Below are calculated Poisson's ratio, density, transverse speed of sound and Young's modulus for 13 crystals of three elements. The calculations used PBE and ran in CP2K. The volumes here come from PBE, which usually makes them slightly larger than measured. The densities are therefore slightly too low.

```
crystal,structure,Poisson's ratio,density (g/cm³),transverse speed of sound (km/s),Young's modulus (GPa)
HfSnO4,Cmmm,0.28,7.862,3.403,236.65
LaPtBi,half-Heusler,0.31,10.523,1.798,88.97
CdAs2O6,P-31m,0.30,5.601,3.143,144.25
HfSiC2,P-4m2,0.37,7.328,2.568,132.63
TiNiSn,half-Heusler,0.27,7.004,3.040,164.85
Si5Ge6Sn,C2,0.20,4.131,3.498,121.20
Zn3Se2S,I-4m2,0.30,4.731,2.464,74.45
GeSiC2,P-4m2,0.16,4.563,6.059,388.92
SrTiO3,cubic perovskite,0.23,4.950,4.714,271.17
Si2GeO6,C2,0.15,3.117,3.397,82.42
Sn3PbS4,R-3m,0.25,5.561,2.393,79.72
GeSn2C,P3m1,0.27,5.790,2.445,87.35
SrHfSe3,cubic perovskite,0.29,5.875,2.291,79.65
```

At the top for density stands LaPtBi, with 10.523 g/cm³. At the bottom stands Si2GeO6, with 3.117 g/cm³. Sort the crystals by density, and the Poisson's ratio mostly climbs along with it. TiNiSn and Zn3Se2S go against the trend. The density is 7.004 g/cm³ for TiNiSn and 4.731 g/cm³ for Zn3Se2S. But the Poisson's ratio is 0.27 for TiNiSn and 0.30 for Zn3Se2S, so it is lower for TiNiSn. On average, the density is 4.400 g/cm³ for the 4 crystals that contain germanium, and 6.604 g/cm³ for the others.